We start from a table of 14 crystals of two elements. The columns give the maximum zone-centre phonon frequency without LO shift, mean nearest-neighbour distance and formation energy, which were obtained from PBE calculations run in CP2K.

| crystal | structure | max. phonon at Γ, no LO shift (cm⁻¹) | mean nearest-neighbour distance (Å) | formation energy (eV/atom) |
|---|---|---|---|---|
| HfPd2 | I4/mmm | 187.1 | 2.805 | -0.84 |
| Pd2Si | antifluorite | 307.3 | 2.488 | -0.58 |
| LiH | rock salt | 606.3 | 2.003 | -0.42 |
| ZrZn3 | Fm-3m | 199.6 | 2.780 | -0.15 |
| CaSi | Cmcm | 369.4 | 2.768 | -0.53 |
| Al3Te4 | Fd-3m | 304.3 | 2.736 | -0.40 |
| NiAs | NiAs type | 283.2 | 2.464 | -0.26 |
| VN | NiAs type | 695.1 | 2.070 | -1.14 |
| SiPb3 | R3m | 255.6 | 2.816 | 0.38 |
| Sn3N4 | Fd-3m | 653.3 | 2.167 | 0.33 |
| Al3Ge | P6_3/mmc | 279.0 | 2.868 | 0.12 |
| Si3Ge | R3m | 485.3 | 2.384 | 0.02 |
| TaTe4 | P4/mcc | 176.2 | 2.912 | -0.22 |
| OsB2 | P6_3/mmc | 711.6 | 1.976 | -0.20 |

The mean nearest-neighbour distance ranges from 1.976 Å for OsB2 up to 2.912 Å for TaTe4. Comparing the columns, crystals with a larger mean nearest-neighbour distance mostly have a lower maximum zone-centre phonon frequency without LO shift. An exception appears with CaSi and NiAs. Although CaSi has the larger mean nearest-neighbour distance (2.768 Å against 2.464 Å), its maximum zone-centre phonon frequency without LO shift of 369.4 cm⁻¹ is higher than the 283.2 cm⁻¹ of NiAs.